Calculated mean nearest-neighbour distance, maximum zone-centre phonon frequency without LO shift, minimum direct gap and density for crystals that contain barium

The table lists 11 crystals that contain barium. For each, it gives the mean nearest-neighbour distance, maximum zone-centre phonon frequency without LO shift, minimum direct gap and density. All values were calculated with PBEsol in Quantum ESPRESSO 7.5.

\begin{tabular}{lrrrrr}
\hline
crystal & structure & mean nearest-neighbour distance (Å) & max. phonon at Γ, no LO shift (cm⁻¹) & minimum direct gap (eV) & density (g/cm³) \\
\hline
BaAg2S2 & P-3m1 & 2.71 & 258.96 & 0.846 & 6.043 \\
BaAuSF & P4/nmm & 2.64 & 280.71 & 0.489 & 7.939 \\
BaH2 & Pnma & 2.63 & 964.98 & 3.164 & 4.373 \\
Ba2YTaO6 & Fm-3m & 2.21 & 822.85 & 3.433 & 7.125 \\
Ba2CdWO6 & Fm-3m & 2.16 & 838.03 & 3.301 & 7.641 \\
Ba2CaMoO6 & Fm-3m & 2.16 & 805.65 & 2.196 & 5.793 \\
BaTiO3 & cubic perovskite & 2.15 & 465.91 & 1.889 & 6.149 \\
Ba2ZnN2 & I4/mmm & 2.14 & 647.35 & 0.441 & 5.578 \\
Ba2ZnMoO6 & Fm-3m & 2.13 & 768.29 & 2.381 & 6.713 \\
BaO2 & Cmcm & 1.87 & 890.64 & 2.758 & 4.602 \\
Ba2ZnB2O6 & R-3m & 1.70 & 1196.12 & 3.695 & 5.600 \\
\hline
\end{tabular}

Ba2ZnB2O6 has the highest maximum zone-centre phonon frequency without LO shift in the table, at 1196.12 cm⁻¹. BaAg2S2 has the lowest, at 258.96 cm⁻¹. The maximum zone-centre phonon frequency without LO shift and the minimum direct gap tend to rise together. A higher maximum zone-centre phonon frequency without LO shift usually comes with a larger minimum direct gap. Some crystals may not follow. Not every pair fits. BaH2 has the higher maximum zone-centre phonon frequency without LO shift, 964.98 cm⁻¹ compared with 822.85 cm⁻¹ for Ba2YTaO6. Its minimum direct gap, 3.164 eV, is smaller than the 3.433 eV of Ba2YTaO6. The mean maximum zone-centre phonon frequency without LO shift is 826.78 cm⁻¹ for the 7 crystals that contain oxygen. It is 538.00 cm⁻¹ for the remaining ones.